## Table of mean nearest-neighbour distance, work function and density of states near the Fermi level for films that contain osmium

Each row is one of 10 films that contain osmium. The columns hold the mean nearest-neighbour distance, work function and density of states near the Fermi level. We calculated them in the unnamed code with PBEsol.

| crystal | crystal structure | film | mean nearest-neighbour distance (Å) | work function (eV) | DOS within 0.2 eV of the Fermi level (states/eV per atom) |
|---|---|---|---|---|---|
| Pt4Os(10-11) | R-3m | 7.1 Å | 2.6283 | 5.6 | 1.3 |
| RuOsB4(110) | Pmm2 | 7.3 Å | 1.8903 | 5.5 | 0.3 |
| FeOsMoB4(001) | – | 12 Å, Os at the surface | 1.9684 | 5.3 | 0.5 |
| LiOsO3(11-20) | R-3c | 7.6 Å | 1.8612 | 5.2 | 0.4 |
| Mn5Fe3Os2B10(100) | – | 7 Å, Os at the surface | 1.9497 | 5.1 | 0.5 |
| Al2RhOs(110) | Heusler | 12.7 Å | 2.5578 | 5.0 | 0.5 |
| Ti2FeOs(110) | – | 8 Å, Os at the surface | 2.5275 | 4.9 | 0.8 |
| Fe5Os2Si7(110) | – | 14 Å, Os at the surface | 2.3515 | 4.9 | 0.4 |
| ThOs2Si2(100) | I4/mmm | 4.2 Å | 2.4770 | 4.6 | 0.9 |
| ScOs2(10-10) | P6_3/mmc | 8.9 Å | 2.6046 | 3.8 | 1.1 |

The highest density of states near the Fermi level belongs to Pt4Os(10-11) (1.3 states/eV per atom). The lowest density of states near the Fermi level belongs to RuOsB4(110) (0.3 states/eV per atom). Crystals with a larger mean nearest-neighbour distance tend to have a higher density of states near the Fermi level as well.

Take Al2RhOs(110) and ThOs2Si2(100). The mean nearest-neighbour distance of Al2RhOs(110) is larger, 2.5578 Å against 2.4770 Å. But its density of states near the Fermi level is lower, 0.5 states/eV per atom against 0.9 states/eV per atom. The same happens with Fe5Os2Si7(110) and Mn5Fe3Os2B10(100). Fe5Os2Si7(110) has a larger mean nearest-neighbour distance than Mn5Fe3Os2B10(100) (2.3515 Å vs. 1.9497 Å). But the density of states near the Fermi level of Fe5Os2Si7(110) is lower: 0.4 states/eV per atom vs. 0.5 states/eV per atom. The 3 crystals that contain boron have a mean density of states near the Fermi level of 0.4 states/eV per atom. For the others the mean is 0.8 states/eV per atom.